Listed here are 10 films that contain gallium with their band gap and ionisation energy. I obtained every value from PBE0@PBE calculations run in GPAW. All structures used here had first been relaxed with PBEsol.

```
crystal          crystal structure    film  band gap (eV)  ionisation energy (eV)
GaIn2As2P(010)                  Cm   8.3 Å            2.5                     5.8
Ga5InAs6(010)                   Cm  12.2 Å            2.1                     5.6
Ga3As2P(11-20)                P3m1   9.9 Å            2.1                     5.8
Ba3GaN3(0001)               P6_3/m   8.5 Å            2.2                     3.9
AlGaB2N4(11-20)               P3m1   7.2 Å            4.2                     6.3
LiGaS2(11-20)                 P3m1   3.8 Å            5.1                     7.7
Al3GaP4(010)                    Cm   9.6 Å            3.1                     6.5
Ga5SbAs2P2(010)                 Cm   6.0 Å            1.5                     5.8
GaN(110)               zinc blende   4.8 Å            3.1                     6.8
GaAl3N4(11-20)                P3m1   4.7 Å            3.8                     6.7
```

I see a general tendency for ionisation energy and band gap to increase together. The tendency does not hold for Ga5SbAs2P2(010) and Ba3GaN3(0001). Although Ga5SbAs2P2(010) has the higher ionisation energy, 5.8 eV compared with 3.9 eV, its band gap of 1.5 eV is smaller than the 2.2 eV of Ba3GaN3(0001). GaN(110) and AlGaB2N4(11-20) likewise go against the tendency. Although GaN(110) has the higher ionisation energy of the two, at 6.8 eV versus 6.3 eV for AlGaB2N4(11-20), its band gap of 3.1 eV is smaller than that of AlGaB2N4(11-20), which is 4.2 eV.